## Calculated density, volume per atom and density of states near the Fermi level for crystals of space group P-3m1

This entry collects density, volume per atom and density of states near the Fermi level of 13 crystals of space group P-3m1, each obtained with r2SCAN+rVV10 in the unnamed code.

| crystal | density (g/cm³) | volume per atom (Å³) | DOS within 0.2 eV of the Fermi level (states/eV per atom) |
|---|---|---|---|
| Ba2Bi2Te5 | 6.31 | 38.91 | 1.085 |
| ScBP2 | 3.25 | 15.03 | 0.238 |
| Al3Ni2Rh | 6.80 | 12.26 | 0.539 |
| In3Ni2 | 8.84 | 17.35 | 0.309 |
| Al3Pt2 | 9.88 | 15.84 | 0.164 |
| Al3CoNi2 | 6.17 | 11.53 | 0.641 |
| SrCaCu2P2 | 4.56 | 19.24 | 0.096 |
| InBP2 | 4.61 | 16.91 | 0.323 |
| TaSnSe4 | 7.04 | 24.19 | 0.350 |
| Al3Ni2 | 4.90 | 13.44 | 0.235 |
| Co2NiSi6 | 5.08 | 12.54 | 0.209 |
| Al3Rh2 | 6.27 | 15.18 | 0.548 |
| Al3Co2 | 4.97 | 13.28 | 0.752 |

Knowing the density of states near the Fermi level of a crystal here says little about its density. The density ranges from 3.25 g/cm³ for ScBP2 to 9.88 g/cm³ for Al3Pt2. For the 3 crystals that contain phosphorus, the mean density comes to 4.14 g/cm³, while the other crystals give 6.63 g/cm³.